Formation energy, lattice parameter c and density of crystals of space group I4_1md that contain nitrogen

Below are formation energy, lattice parameter c and density of 6 crystals of space group I4_1md that contain nitrogen, calculated with PBE using VASP 6.6.1. Mean atomic masses come straight from the formulas, not from the calculations.

```
crystal  formation energy (eV/atom)  mean atomic mass (u)   c (Å)  density (g/cm³)
CaMgHN                        −0.61                  19.8  10.120            2.423
TiSiN                         −0.49                  30.0   7.629            4.360
NbNO                          −1.73                  41.0  10.380            5.085
TiMoN                         −0.83                  52.6   8.187            7.165
NbN                           −1.15                  53.5  10.329            8.116
TaN                           −1.12                  97.5  10.294           14.785
```

The largest lattice parameter c in the table belongs to NbNO, at 10.380 Å, and the smallest to TiSiN, at 7.629 Å. As a rule, the entries with a higher formation energy are those with a smaller lattice parameter c. The trend does not hold for CaMgHN and TiMoN. Although the formation energy of CaMgHN is higher (−0.61 eV/atom versus −0.83 eV/atom), its lattice parameter c is larger (10.120 Å versus 8.187 Å). PBE tends to overestimate volumes slightly, and the densities it gives are therefore slightly too low.